For each of 10 crystals that contain palladium, the table shows the maximum atomic spin moment and mean nearest-neighbour distance. These are calculated values (r2SCAN+rVV10, VASP).

| crystal | structure | max. spin moment of an atom (μB) | mean nearest-neighbour distance (Å) |
|---|---|---|---|
| EuPd2 | cubic Laves | 6.53 | 2.887 |
| MnPd3 | Cu3Au type | 4.13 | 2.750 |
| FePd3 | Cu3Au type | 3.51 | 2.722 |
| FePd2Pt | Pmmm | 3.40 | 2.685 |
| Fe3Pd | Cu3Au type | 3.02 | 2.631 |
| CoPd | WC type | 2.11 | 2.613 |
| CoPd | CsCl type | 2.19 | 2.604 |
| Fe2CoPd | P3m1 | 3.03 | 2.511 |
| Co2Pd | I4/mmm | 2.00 | 2.498 |
| Ni3Pd | R-3m | 0.83 | 2.468 |

The range of maximum atomic spin moment runs from 0.83 μB for Ni3Pd up to 6.53 μB for EuPd2. As a rule, a larger mean nearest-neighbour distance comes with a larger maximum atomic spin moment here, with some exceptions. CoPd (WC type) and Fe2CoPd run the other way. The mean nearest-neighbour distance of CoPd (WC type), at 2.613 Å, is larger than the 2.511 Å of Fe2CoPd, yet the maximum atomic spin moment of CoPd (WC type) is smaller, at 2.11 μB against 3.03 μB.